Calculations with PBE, performed in SIESTA, provide the maximum atomic spin moment and defect formation energy of the 6 oxygen vacancies gathered in the following table.

| crystal | crystal structure | defect | max. spin moment of an atom (μB) | defect formation energy (eV) |
|---|---|---|---|---|
| Zr4HfO10 | I4/m | O vacancy (next to 4 Zr), cell of 44 atoms | 0.174 | 5.9 |
| Ti3WO8 | Cmmm | O vacancy (site 2 of 3), cell of 23 atoms | 0.516 | 5.8 |
| TiVO4 | Cmmm | O vacancy (next to 2 Ti and 1 V), cell of 23 atoms | 1.424 | 4.0 |
| BaSrRu2O6 | Imm2 | O vacancy (site 1 of 3), cell of 29 atoms | 1.523 | 3.4 |
| NbVO4 | Pmma | O vacancy (next to 1 Nb and 2 V), cell of 23 atoms | 1.623 | 4.9 |
| MnNi6O8 | Fm-3m | O vacancy (6-fold site), cell of 29 atoms | 2.711 | 2.1 |

The highest defect formation energy in the table belongs to the O vacancy in Zr4HfO10 (5.9 eV), and the lowest to the O vacancy in MnNi6O8 (2.1 eV). A higher defect formation energy generally goes along with a smaller maximum atomic spin moment in this set. Not every pair follows this pattern. Although the O vacancy in NbVO4 has a higher defect formation energy than the O vacancy in TiVO4, 4.9 eV versus 4.0 eV, its maximum atomic spin moment of 1.623 μB is larger than that of the O vacancy in TiVO4, which is 1.424 μB. The defect energies are for neutral defects, with atoms exchanged with the pure elements.